Below are calculated values of the volume per atom, formation energy, density of states near the Fermi level and density of states at the Fermi level for 9 crystals of space group R-3m. The method throughout was PBEsol, run in VASP 6.6.1.

| crystal | volume per atom (Å³) | formation energy (eV/atom) | DOS within 0.2 eV of the Fermi level (states/eV per atom) | DOS at the Fermi level (states/eV per atom) |
|---|---|---|---|---|
| MgCuO2 | 9.34 | -1.5689 | 0.8 | 0.9 |
| TaVSi2 | 15.33 | -0.0624 | 0.8 | 0.8 |
| TiTaSi2 | 16.26 | -0.3111 | 0.6 | 0.7 |
| ZrTaSi2 | 17.76 | -0.4330 | 0.6 | 0.6 |
| HfTaSi2 | 17.53 | -0.3562 | 0.5 | 0.6 |
| Hg2TeS | 23.76 | -0.0274 | 0.5 | 0.6 |
| In2TeS | 25.35 | -0.3344 | 0.5 | 0.5 |
| CoPtSi2Ge2 | 15.12 | -0.3955 | 0.2 | 0.2 |
| ScNbC2 | 11.48 | -0.6909 | 0.2 | 0.2 |

Density of states at the Fermi level and density of states near the Fermi level broadly go together here: a higher density of states at the Fermi level usually comes with a higher density of states near the Fermi level.